For 7 crystals of space group P1, the effective electron mass and mean nearest-neighbour distance were calculated with PBEsol using the unnamed code. The results are tabulated below. Mean atomic mass was not a result of the runs. It was worked out from each formula.

```
crystal         electron mass (mₑ)  mean atomic mass (u)  mean nearest-neighbour distance (Å)
Pd3PtTe2Se2S4                 0.50                  88.0                                2.334
ZrHf2Sn3N8                    0.27                  65.5                                2.043
PdPtTeSeS2                    0.60                  95.4                                2.337
Al2GaInSbP3                   0.13                  56.6                                2.413
AlGaCu2SeS3                   0.15                  49.9                                2.284
ScAlGa4In2Se12                0.18                  76.4                                2.499
ScAlGa4In2O12                 0.26                  38.6                                1.917
```

The table showed a tendency for the effective electron mass to be larger in crystals whose mean atomic mass was higher. Al2GaInSbP3 and ScAlGa4In2O12 were one exception. Although Al2GaInSbP3 had the higher mean atomic mass (56.6 u, against 38.6 u for ScAlGa4In2O12), its effective electron mass of 0.13 mₑ was smaller than the 0.26 mₑ of ScAlGa4In2O12. Mean effective electron mass: 0.18 mₑ for the 4 crystals that contain gallium, 0.46 mₑ for the others.